The band gap, bulk modulus and volume per atom of 8 crystals that contain rubidium are given in the table below. None of these values is measured: each was calculated with PBEsol in the unnamed code.

```
crystal,structure,band gap (eV),bulk modulus (GPa),volume per atom (Å³)
Cs5RbBr6,P-3m1,4.30,12.7,45.411
CsRbSnI6,F-43m,0.00,11.9,42.299
Cs3RbPb4Br12,Pm,2.73,15.3,36.201
RbBi2,cubic Laves,0.00,32.2,36.094
RbLaSeO,Pmm2,1.09,28.0,31.170
ThRbCuS3,Cmcm,1.93,34.5,25.459
CsRbBi2F8,P2/m,4.58,47.5,18.878
RbK2Nb3O9,P3m1,2.25,122.0,13.027
```

Crystals whose volume per atom is larger mostly turn out to have a lower bulk modulus. Cs5RbBr6 goes against this. Its volume per atom is larger than that of CsRbSnI6 (45.411 Å³ against 42.299 Å³), yet its bulk modulus is higher (12.7 GPa against 11.9 GPa). Cs5RbBr6 comes out with the largest volume per atom in the table, 45.411 Å³, whilst RbK2Nb3O9 has the smallest volume per atom, 13.027 Å³. The calculations say nothing about whether all these crystals can be made, and a number of them exist only on paper.